Computed values of surface energy and electron affinity for films with (110) faces

Listed below are the surface energy and electron affinity of 11 films with (110) faces. None of the values is taken from experiment: each was calculated with LDA, with the unnamed plane-wave code used for the runs.

| crystal | crystal structure | film | surface energy (J/m²) | electron affinity (eV) |
|---|---|---|---|---|
| PbTe(110) | rock salt | 4.5 Å | 0.330 | 3.870 |
| AlAgTe2(110) | I-42d | 13.2 Å | 0.409 | 4.125 |
| InSb(110) | zinc blende | 18.2 Å | 0.519 | 4.317 |
| GaSb(110) | zinc blende | 8.6 Å | 0.641 | 4.236 |
| MgV2O6(110) | C2/m | 6.4 Å | 0.745 | 5.105 |
| CaF2(110) | fluorite | 15.1 Å | 0.809 | 1.070 |
| SiS2(110) | I-42d | 5.7 Å | 0.830 | 4.730 |
| SiO2(110) | rutile | 8.9 Å | 1.727 | 4.336 |
| Li2SiO3(110) | Cmc2_1 | 13.7 Å | 1.821 | 2.634 |
| AlN(110) | zinc blende | 9.2 Å | 2.609 | 3.212 |
| BN(110) | zinc blende | 3.8 Å | 3.734 | 6.087 |

The largest electron affinity in the table is found for BN(110), at 6.087 eV, and the smallest electron affinity for CaF2(110), at 1.070 eV. No clear relation between the electron affinity and the surface energy can be seen in this table.